The table below lists ionisation energy, electron affinity and minimum direct gap for 14 films that contain indium, all calculated with PBE in CP2K. The geometries come from an earlier relaxation with LDA.

| crystal | crystal structure | film | ionisation energy (eV) | electron affinity (eV) | minimum direct gap (eV) |
|---|---|---|---|---|---|
| ScInN2(100) | C2/m | 13.6 Å | 4.1 | 2.47 | 2.1 |
| InAgAsI(11-20) | R3m | 4.3 Å | 5.3 | 3.41 | 2.0 |
| GaInSbAs(11-20) | R3m | 4.3 Å | 5.0 | 3.64 | 1.5 |
| GaInSb2(11-20) | P3m1 | 4.4 Å | 5.1 | 3.78 | 1.3 |
| InSb(110) | zinc blende | 11.4 Å | 4.4 | 3.86 | 0.7 |
| In2SbAs(110) | – | 9 Å, As at the surface | 4.7 | 3.98 | 0.7 |
| Al2InBSb4(11-20) | R3m | 8.4 Å | 4.6 | 4.03 | 0.8 |
| Ga2In2As3P(11-20) | R3m | 10.2 Å | 4.9 | 4.11 | 1.0 |
| GaInAsN(11-20) | P3m1 | 7.1 Å | 4.5 | 4.26 | 0.6 |
| In2SbP(110) | – | 9 Å, P at the surface | 4.9 | 4.29 | 0.6 |
| AlGaInN3(001) | P2_1 | 4.9 Å | 5.8 | 4.41 | 1.3 |
| ScIn3Te4(100) | I-42m | 12.4 Å | 4.9 | 4.54 | 0.5 |
| Ga2InAs3(100) | Imm2 | 6.1 Å | 4.9 | 4.68 | 0.8 |
| InN(11-20) | wurtzite | 7.0 Å | 5.3 | 4.72 | 0.7 |

The largest minimum direct gap in the table belongs to ScInN2(100) (2.1 eV), the smallest to ScIn3Te4(100) (0.5 eV). For most of these crystals, a larger minimum direct gap goes along with a smaller electron affinity. Look at AlGaInN3(001) and InSb(110) to see that the rule is not strict: AlGaInN3(001) has a larger minimum direct gap (1.3 eV against 0.7 eV), but a larger electron affinity (4.41 eV against 3.86 eV).